Maximum shift of a host atom, gap between filled and empty levels and defect formation energy of point defects in crystals that contain selenium

We calculated the maximum shift of a host atom, gap between filled and empty levels and defect formation energy of 10 point defects in crystals that contain selenium with PBE, using VASP, and the results are collected in the table.

| crystal | crystal structure | defect | max. shift of a host atom (Å) | gap between filled and empty levels (eV) | defect formation energy (eV) |
|---|---|---|---|---|---|
| Zn3TeSeS | P3m1 | S vacancy, +0.75% biaxial strain in the (0001) plane, cell of 23 atoms | 0.737 | 0.7 | 3.081 |
| Mg5Te3Se2 | C2/m | Te vacancy (site 2 of 2), cell of 39 atoms | 0.142 | 0.0 | 2.824 |
| MgGeSeS | R3m | Se vacancy, cell of 27 atoms | 0.455 | 0.9 | 2.142 |
| ZnHgTeSe | R3m | Hg interstitial, cell of 29 atoms | 0.832 | 0.5 | 1.180 |
| Cd8TeSe7 | Cm | Cd vacancy (site 3 of 8), cell of 31 atoms | 0.412 | 0.0 | 3.038 |
| Bi2Sb2Te3Se3 | – | Te vacancy (next to 3 Bi), sheet, cell of 19 atoms | 0.161 | 0.2 | 1.081 |
| ZnCdSe2 | R3m | Cd interstitial, cell of 29 atoms | 2.709 | 0.7 | 2.005 |
| La3CuGeSe7 | P6_3 | Cu interstitial, cell of 25 atoms | 0.333 | 0.0 | 1.363 |
| PbSe | rock salt | O interstitial, cell of 33 atoms | 0.611 | 0.4 | −0.251 |
| Sb2Te2Se | Pm | Se vacancy (3-fold site), cell of 29 atoms | 0.324 | 0.2 | 1.326 |

The defect formation energy spans from −0.251 eV for the O interstitial in PbSe up to 3.081 eV for the S vacancy in Zn3TeSeS. The defect formation energy and the maximum shift of a host atom do not appear to be connected in any evident way here.